The values in the table come from PBEsol calculations in VASP 6.6.1 and give the lattice parameter c, shear modulus and lattice parameter b of 10 crystals of space group P2/c.

```
crystal   c (Å)  shear modulus (GPa)   b (Å)
NbAlO4   4.8662                91.96  5.4430
TaGaO4   4.9733                89.25  5.5819
ScTaO4   5.1037                74.42  5.6787
YNbO4    5.2807                69.91  5.3947
ScNbO4   5.0759                65.39  5.6669
ZnTeO4   5.0614                61.56  5.6688
HfGeO4   5.6208                56.75  5.4323
YTaS4    6.4426                29.70  6.5379
LiLuF4   5.1975                24.89  5.1975
ZnWSe4   6.1754                15.45  7.5428
```

In most cases, a crystal with a larger lattice parameter c has a lower shear modulus. An exception is ScTaO4: its lattice parameter c of 5.1037 Å is larger than that of ZnTeO4 (5.0614 Å), while its shear modulus of 74.42 GPa is higher than that of ZnTeO4 (61.56 GPa). NbAlO4 has the highest shear modulus in the table, 91.96 GPa, and ZnWSe4 has the lowest, 15.45 GPa. Splitting the table, we find a mean shear modulus of 72.75 GPa for the 7 crystals that contain oxygen and of 23.35 GPa for the rest.